We consider here 11 films that contain silicon, whose work function and density of states near the Fermi level were computed with rVV10 in VASP and are listed in the table that follows. The calculations start from structures that had been relaxed with PBE.

| crystal | crystal structure | film | work function (eV) | DOS within 0.2 eV of the Fermi level (states/eV per atom) |
|---|---|---|---|---|
| TiSi2(001) | Cmcm | 9.0 Å | 4.642 | 0.37 |
| NiPtSi2(010) | Pmc2_1 | 17.6 Å | 4.890 | 0.45 |
| CoSi2(111) | fluorite | 15.5 Å | 5.187 | 0.48 |
| TiMoSi4(110) | F222 | 8.2 Å | 4.430 | 0.54 |
| HfSi2(100) | Fddd | 6.3 Å | 4.019 | 0.57 |
| TiSi(100) | Pnma | 9.8 Å | 3.250 | 0.61 |
| ScZr3Si4(100) | Imm2 | 9.5 Å | 4.171 | 0.72 |
| VCo2NiSi2(100) | Pmn2_1 | 7.3 Å | 4.865 | 0.73 |
| ZrTiSi2(010) | P2_1/m | 3.7 Å | 4.162 | 0.77 |
| HfSi(100) | Pnma | 3.5 Å | 3.513 | 0.89 |
| LaMnSi(100) | P4/nmm | 8.0 Å | 3.176 | 1.11 |

A larger work function tends to go with a lower density of states near the Fermi level in this table. Compare VCo2NiSi2(100) with HfSi2(100): the work function is larger for VCo2NiSi2(100) (4.865 eV, against 4.019 eV), whereas the density of states near the Fermi level is higher (0.73 states/eV per atom, against 0.57 states/eV per atom). The work function ranges from 3.176 eV for LaMnSi(100) to 5.187 eV for CoSi2(111).